For 7 crystals that contain selenium, Poisson's ratio, elastic constant C44 and transverse speed of sound were computed at the PBEsol level using the unnamed plane-wave code and are summarized in the table.

| crystal | structure | Poisson's ratio | C44 (GPa) | transverse speed of sound (km/s) |
|---|---|---|---|---|
| Cd6SeS5 | P3m1 | 0.3703 | 14.53 | 1.8 |
| Hg5Te2Se2S | R3m | 0.3695 | 11.81 | 1.3 |
| Cd3HgSe3S | R3m | 0.3693 | 13.49 | 1.6 |
| Zn2TeSe | P-4m2 | 0.3011 | 34.71 | 2.2 |
| Sr2Cu2SeSF2 | P4mm | 0.2891 | 39.09 | 2.5 |
| Pb4Te3Se | R3m | 0.2573 | 34.64 | 1.7 |
| Ge4TeSe3 | R3m | 0.2281 | 38.44 | 2.3 |

Crystals with a higher Poisson's ratio tend to have a lower elastic constant C44. Cd6SeS5 deviates from this trend: its Poisson's ratio (0.3703) exceeds that of Hg5Te2Se2S (0.3695), yet its elastic constant C44 (14.53 GPa) is higher than that of Hg5Te2Se2S (11.81 GPa). The Poisson's ratio averages 0.3496 over the 4 entries that contain sulfur and 0.2622 over all other entries.